## Calculated effective electron mass, density and volume per atom for a set of crystals of four elements

The following table reports calculated values of the effective electron mass, density and volume per atom for 6 crystals of four elements, obtained at the PBEsol level in the unnamed code. The mean atomic mass requires no calculation, since it is fixed by the formula of each crystal.

\begin{tabular}{lrrrr}
\hline
crystal & electron mass (mₑ) & mean atomic mass (u) & density (g/cm³) & volume per atom (Å³) \\
\hline
Ba2CaHf3O9 (P-3m1) & 0.5 & 66.3 & 7.811 & 14.090 \\
La2LuYO6 (Pm) & 1.3 & 63.8 & 7.368 & 14.372 \\
LuGa4In3O12 (R3) & 0.2 & 49.5 & 7.075 & 11.621 \\
AlGaBN3 (P3m1) & 0.4 & 24.9 & 4.470 & 9.258 \\
Sc2AlGa3As6 (P31m) & 0.1 & 64.6 & 4.371 & 24.552 \\
MgZnC2N4 (P2/m) & 0.6 & 21.2 & 3.304 & 10.662 \\
\hline
\end{tabular}

- The highest density in the set belongs to Ba2CaHf3O9 (7.811 g/cm³), and the lowest to MgZnC2N4 (3.304 g/cm³).
- On the whole, the mean atomic mass and the density rise together: where the mean atomic mass is higher, the density is usually higher too.
- A counterexample is provided by Sc2AlGa3As6, whose mean atomic mass is higher than that of LuGa4In3O12 (64.6 u against 49.5 u) while its density is lower (4.371 g/cm³ against 7.075 g/cm³).
- The lower density of Sc2AlGa3As6 compared with LuGa4In3O12, despite its heavier atoms, follows from the space those atoms occupy, which amounts to 24.552 Å³ per atom against 11.621 Å³.
- Those 3 crystals in the table that contain oxygen show a mean density of 7.418 g/cm³, the rest one of 4.048 g/cm³.
- La2LuYO6 and Sc2AlGa3As6 have nearly the same mean atomic mass, 63.8 u and 64.6 u, but clearly different densities, 7.368 g/cm³ and 4.371 g/cm³.

These calculations leave open whether each of the crystals can be made, and several of them have so far existed only on paper.